Crystals of three elements: mean nearest-neighbour distance, density and density of states near the Fermi level

We calculated the mean nearest-neighbour distance, density and density of states near the Fermi level of 7 crystals of three elements with PBEsol. The calculations were run in VASP. The results are in the table. The column with the mean atomic mass needs no calculation. The formula is enough to find it.

| crystal | mean atomic mass (u) | mean nearest-neighbour distance (Å) | density (g/cm³) | DOS within 0.2 eV of the Fermi level (states/eV per atom) |
|---|---|---|---|---|
| Cd5Te4Se (I4/mmm) | 115.1 | 2.904 | 7.3 | 0.432 |
| LaRuSi (P4/nmm) | 89.4 | 2.635 | 7.1 | 0.723 |
| HfPd4Ge (P-6m2) | 112.8 | 2.614 | 12.0 | 0.585 |
| Co2NiMo3 (Cmmm) | 77.4 | 2.601 | 10.2 | 0.778 |
| Ni3Pd2Pt3 (P4mm) | 121.8 | 2.571 | 15.2 | 1.590 |
| Cu3SbSe4 (P-43m) | 78.5 | 2.530 | 6.5 | 0.626 |
| CoSiGe (P6_3/mmc) | 53.2 | 2.375 | 6.2 | 0.589 |

The highest density belongs to Ni3Pd2Pt3, with 15.2 g/cm³. The lowest density belongs to CoSiGe, with 6.2 g/cm³. Crystals with a higher mean atomic mass mostly have a higher density as well. This is a trend, not a strict rule. LaRuSi does not fit the trend when compared with Co2NiMo3. It has the higher mean atomic mass of the two (89.4 u and 77.4 u). However, its density is lower (7.1 g/cm³ and 10.2 g/cm³). LaRuSi has heavier atoms than Co2NiMo3, but it is less dense. The reason is that its atoms take up more room. The volume per atom is 20.77 Å³ for LaRuSi and 12.57 Å³ for Co2NiMo3.